Below are the linear thermal expansion coefficient at 300 K, volume per atom, longitudinal speed of sound and entropy at 298 K of 7 crystals that contain yttrium. All values come from calculations with PBEsol in VASP.

| crystal | linear thermal expansion at 300 K (×10⁻⁶/K) | volume per atom (Å³) | longitudinal speed of sound (km/s) | entropy at 298 K (J/(K·mol of atoms)) |
|---|---|---|---|---|
| YRu3B2 (P6/mmm) | 7.6 | 12.853 | 6.66 | 26.03 |
| YCu5 (P6/mmm) | 13.1 | 14.319 | 4.96 | 34.68 |
| LuY3Ni4Sb4 (P-43m) | 10.5 | 20.350 | 4.86 | 34.37 |
| Y4P3S (Pm-3m) | 9.2 | 21.562 | 6.28 | 27.68 |
| Y2CdHg (P4/mmm) | 13.3 | 24.828 | 3.60 | 48.11 |
| YScSb2 (P4/mmm) | 11.1 | 26.714 | 4.47 | 37.51 |
| YTe (WC type) | 11.0 | 28.335 | 4.30 | 41.35 |

- The largest volume per atom belongs to YTe, at 28.335 Å³. The smallest volume per atom belongs to YRu3B2, at 12.853 Å³.
- Crystals with a larger volume per atom tend to have a lower longitudinal speed of sound, though not without exception.
- Not every pair follows the tendency. Y4P3S has the larger volume per atom (21.562 Å³, compared with 14.319 Å³ for YCu5), yet its longitudinal speed of sound is higher (6.28 km/s, compared with 4.96 km/s).